Calculated values of elastic constant C12, Poisson's ratio and elastic constant C11 are given below for 14 crystals of three elements. All calculations used MACE-MPA-0 and were run in MACE 0.3.16.

```json
[
  {"crystal": "VMoN2", "structure": "R-3m", "C12 (GPa)": 197.8, "Poisson's ratio": 0.340, "C11 (GPa)": 409},
  {"crystal": "TaV2N3", "structure": "P-6m2", "C12 (GPa)": 176.8, "Poisson's ratio": 0.328, "C11 (GPa)": 429},
  {"crystal": "ScGaO3", "structure": "R-3c", "C12 (GPa)": 136.3, "Poisson's ratio": 0.292, "C11 (GPa)": 282},
  {"crystal": "CoAgRu2", "structure": "P6/mmm", "C12 (GPa)": 110.0, "Poisson's ratio": 0.338, "C11 (GPa)": 223},
  {"crystal": "ScCo4Si", "structure": "P-6m2", "C12 (GPa)": 105.3, "Poisson's ratio": 0.320, "C11 (GPa)": 236},
  {"crystal": "Zn8Ag3Au5", "structure": "Pm-3m", "C12 (GPa)": 103.6, "Poisson's ratio": 0.422, "C11 (GPa)": 110},
  {"crystal": "Fe9NiPd2", "structure": "P4/mmm", "C12 (GPa)": 74.6, "Poisson's ratio": 0.350, "C11 (GPa)": 291},
  {"crystal": "NaBiO2", "structure": "R-3m", "C12 (GPa)": 53.5, "Poisson's ratio": 0.282, "C11 (GPa)": 134},
  {"crystal": "Pb5Se4S", "structure": "I4/mmm", "C12 (GPa)": 43.5, "Poisson's ratio": 0.287, "C11 (GPa)": 72},
  {"crystal": "PrMgCd2", "structure": "Heusler", "C12 (GPa)": 34.8, "Poisson's ratio": 0.286, "C11 (GPa)": 69},
  {"crystal": "Lu2BiP", "structure": "R-3m", "C12 (GPa)": 34.2, "Poisson's ratio": 0.272, "C11 (GPa)": 107},
  {"crystal": "CaLiZn2", "structure": "F-43m", "C12 (GPa)": 30.0, "Poisson's ratio": 0.410, "C11 (GPa)": 55},
  {"crystal": "Ge4SnPb3", "structure": "P-43m", "C12 (GPa)": 26.6, "Poisson's ratio": 0.325, "C11 (GPa)": 43},
  {"crystal": "TaAu3S4", "structure": "P-43m", "C12 (GPa)": 11.2, "Poisson's ratio": 0.361, "C11 (GPa)": 54}
]
```

- Of the crystals listed, Zn8Ag3Au5 has the highest Poisson's ratio (0.422) and Lu2BiP the lowest (0.272).
- The elastic constant C12 and the Poisson's ratio do not appear to be related in any consistent way here.
- ScCo4Si and Zn8Ag3Au5 have nearly the same elastic constant C12 (105.3 GPa and 103.6 GPa) but clearly different Poisson's ratios (0.320 and 0.422).